Each row gives density and band gap for one of 13 crystals that contain zinc. The values come from PBEsol calculations in VASP.

```
crystal             density (g/cm³)  band gap (eV)
Zn2CdHg3Te6 (P3m1)            6.891            0.0
CaZn2Pb2 (P4/nmm)             7.783            0.0
Zn2CdHg7Te10 (P1)             7.326            0.0
Mg3Zn4InPt4 (Pmm2)           10.591            0.0
ZnHg3SeS3 (Pm)                7.091            0.0
Zn4Fe3 (C2/m)                 8.314            0.0
La3Zn (Cu3Au type)            7.018            0.0
ZnBiF6 (R-3)                  4.986            0.0
Mg2ZnCdO4 (P4/mmm)            5.653            0.2
NaZnP (P4/nmm)                3.604            0.9
Zn3SiGe2N6 (C2/m)             6.821            1.1
ZnCd5S6 (P31m)                4.770            1.2
BaZnO2 (P3_121)               5.815            2.3
```

Mg3Zn4InPt4 has the highest density in the table, at 10.591 g/cm³. NaZnP has the lowest, at 3.604 g/cm³. A larger band gap tends to go with a lower density. This is a tendency, not a strict rule. The tendency does not hold for Zn3SiGe2N6 and ZnBiF6. Here Zn3SiGe2N6 has the larger band gap, 1.1 eV against 0.0 eV, but a higher density, 6.821 g/cm³ against 4.986 g/cm³. Another case is BaZnO2 compared with NaZnP. BaZnO2 has the larger band gap of the two, 2.3 eV, while NaZnP has 0.9 eV. However, the density of BaZnO2 is 5.815 g/cm³, which is higher than the value for NaZnP, 3.604 g/cm³.